## Calculated surface energy, ionisation energy, mean nearest-neighbour distance and minimum direct gap of films that contain mercury

The calculations used PBEsol in VASP and cover 12 films that contain mercury. For each, the table gives the surface energy, ionisation energy, mean nearest-neighbour distance and minimum direct gap.

```json
[
  {"crystal": "HgCdTe2(11-20)", "crystal structure": "P3m1", "film": "9.2 Å", "surface energy (J/m²)": 0.19, "ionisation energy (eV)": 5.213, "mean nearest-neighbour distance (Å)": 2.765, "minimum direct gap (eV)": 1.168},
  {"crystal": "KHgS(001)", "crystal structure": "C2/m", "film": "21.3 Å", "surface energy (J/m²)": 0.17, "ionisation energy (eV)": 3.043, "mean nearest-neighbour distance (Å)": 2.819, "minimum direct gap (eV)": 1.163},
  {"crystal": "ZnHgS2(11-20)", "crystal structure": "R3m", "film": "4.0 Å", "surface energy (J/m²)": 0.25, "ionisation energy (eV)": 5.882, "mean nearest-neighbour distance (Å)": 2.305, "minimum direct gap (eV)": 1.878},
  {"crystal": "ZnHg2Te2S(010)", "crystal structure": "Imm2", "film": "8.8 Å", "surface energy (J/m²)": 0.21, "ionisation energy (eV)": 4.866, "mean nearest-neighbour distance (Å)": 2.562, "minimum direct gap (eV)": 0.491},
  {"crystal": "BaSrHgAs2(11-20)", "crystal structure": "P3m1", "film": "4.6 Å", "surface energy (J/m²)": 0.51, "ionisation energy (eV)": 3.964, "mean nearest-neighbour distance (Å)": 2.791, "minimum direct gap (eV)": 0.743},
  {"crystal": "Cd4HgTe5(11-20)", "crystal structure": "R3m", "film": "9.2 Å", "surface energy (J/m²)": 0.24, "ionisation energy (eV)": 5.195, "mean nearest-neighbour distance (Å)": 2.768, "minimum direct gap (eV)": 1.199},
  {"crystal": "Hg2SeS(11-20)", "crystal structure": "P3m1", "film": "8.5 Å", "surface energy (J/m²)": 0.16, "ionisation energy (eV)": 5.567, "mean nearest-neighbour distance (Å)": 2.516, "minimum direct gap (eV)": 0.857},
  {"crystal": "CdHgS2(10-10)", "crystal structure": "P6_3mc", "film": "10.8 Å", "surface energy (J/m²)": 0.37, "ionisation energy (eV)": 5.621, "mean nearest-neighbour distance (Å)": 2.465, "minimum direct gap (eV)": 0.656},
  {"crystal": "Cd2HgSeS2(11-20)", "crystal structure": "P3m1", "film": "4.2 Å", "surface energy (J/m²)": 0.27, "ionisation energy (eV)": 5.723, "mean nearest-neighbour distance (Å)": 2.477, "minimum direct gap (eV)": 1.702},
  {"crystal": "ZnHgTeSe(11-20)", "crystal structure": "P3m1", "film": "6.5 Å", "surface energy (J/m²)": 0.23, "ionisation energy (eV)": 5.518, "mean nearest-neighbour distance (Å)": 2.499, "minimum direct gap (eV)": 1.363},
  {"crystal": "MgHgTeSe(11-20)", "crystal structure": "R3m", "film": "11.1 Å", "surface energy (J/m²)": 0.27, "ionisation energy (eV)": 5.376, "mean nearest-neighbour distance (Å)": 2.654, "minimum direct gap (eV)": 0.998},
  {"crystal": "ZnHgSeS(11-20)", "crystal structure": "P3m1", "film": "4.1 Å", "surface energy (J/m²)": 0.23, "ionisation energy (eV)": 5.944, "mean nearest-neighbour distance (Å)": 2.329, "minimum direct gap (eV)": 2.094}
]
```

Across the table, the ionisation energy spans from 3.043 eV for KHgS(001) up to 5.944 eV for ZnHgSeS(11-20). Crystals with a higher ionisation energy tend to have a smaller mean nearest-neighbour distance.

A departure from this pattern appears for HgCdTe2(11-20) and ZnHg2Te2S(010). The ionisation energy is higher for HgCdTe2(11-20) (5.213 eV) than for ZnHg2Te2S(010) (4.866 eV), yet the mean nearest-neighbour distance is larger for HgCdTe2(11-20) (2.765 Å) than for ZnHg2Te2S(010) (2.562 Å). The 5 crystals that contain selenium have a mean ionisation energy of 5.626 eV, compared with 4.826 eV for the others.